The calculated electronic permittivity and mean nearest-neighbour distance of a set of crystals that contain aluminium

The table brings together 6 crystals that contain aluminium and their electronic permittivity and mean nearest-neighbour distance, every figure the result of a calculation with PBEsol, run in VASP. Whether all of these crystals can be made is a question that calculations of this sort leave open. Some have never existed outside a computer.

| crystal | structure | electronic relative permittivity | mean nearest-neighbour distance (Å) |
|---|---|---|---|
| Sc2Al2InN5 | R-3m | 8.565 | 2.148 |
| AlN | NiAs type | 5.288 | 2.038 |
| CsAlF4 | P4/mmm | 2.278 | 2.006 |
| LuYAl2O6 | P-3m1 | 3.873 | 1.925 |
| AlGaO3 | Pm | 3.786 | 1.895 |
| CaAlSnBO6 | R3 | 3.438 | 1.682 |

- For mean nearest-neighbour distance, Sc2Al2InN5 sits at the upper end of the table with 2.148 Å and CaAlSnBO6 at the lower end with 1.682 Å.
- The mean nearest-neighbour distance and the electronic permittivity move together for most of these crystals, a larger mean nearest-neighbour distance generally coming with a higher electronic permittivity.
- The comparison of CsAlF4 with AlGaO3 goes against the trend. With 2.006 Å to 1.895 Å, CsAlF4 has the larger mean nearest-neighbour distance, but with 2.278 to 3.786, its electronic permittivity is the lower of the two.